## Crystals of two elements, with calculated maximum atomic spin moment, degree of spin polarisation near the Fermi level and density of states near the Fermi level

The maximum atomic spin moment, degree of spin polarisation near the Fermi level and density of states near the Fermi level listed here for 14 crystals of two elements are calculated values. We obtained them with vdW-DF-C09 in SIESTA. The crystal structures were relaxed beforehand with a different method, PBEsol. The mean atomic mass is included for reference. It follows from the formula and involves no calculation of the crystal.

| crystal | structure | max. spin moment of an atom (μB) | degree of spin polarisation (%) | DOS within 0.2 eV of the Fermi level (states/eV per atom) | mean atomic mass (u) |
|---|---|---|---|---|---|
| CoMo3 | Pm-3n | 0.8 | 19.93 | 1.25 | 86.7 |
| MnFe4 | I4/mmm | 2.2 | 43.84 | 1.02 | 55.7 |
| Fe4Co | I4/mmm | 2.5 | 24.85 | 0.72 | 56.5 |
| MnPt3 | Cu3Au type | 3.8 | 27.77 | 0.82 | 160.0 |
| ScFe2 | cubic Laves | 1.5 | 16.59 | 0.71 | 52.2 |
| Fe4Ni | I4/mmm | 2.6 | 44.76 | 1.22 | 56.4 |
| Fe7Ni | Cmmm | 2.3 | 19.88 | 1.00 | 56.2 |
| FePt3 | Cu3Au type | 3.2 | 36.72 | 1.13 | 160.3 |
| FeGe | P6/mmm | 1.3 | 55.42 | 0.77 | 64.2 |
| GaRu3 | Fm-3m | 0.9 | 13.35 | 0.91 | 93.2 |
| Co7Cu | P4/mmm | 1.6 | 72.80 | 1.15 | 59.5 |
| In2Fe3 | R-3m | 2.0 | 48.04 | 0.86 | 79.4 |
| Fe2O3 | R-3c | 0.9 | 98.86 | 0.80 | 31.9 |
| Co7Ru | P4/mmm | 1.6 | 26.22 | 1.46 | 64.2 |

Within this set, there is no clear link between maximum atomic spin moment and mean atomic mass. MnPt3 has the largest maximum atomic spin moment in the table, at 3.8 μB. The smallest maximum atomic spin moment belongs to CoMo3, at 0.8 μB.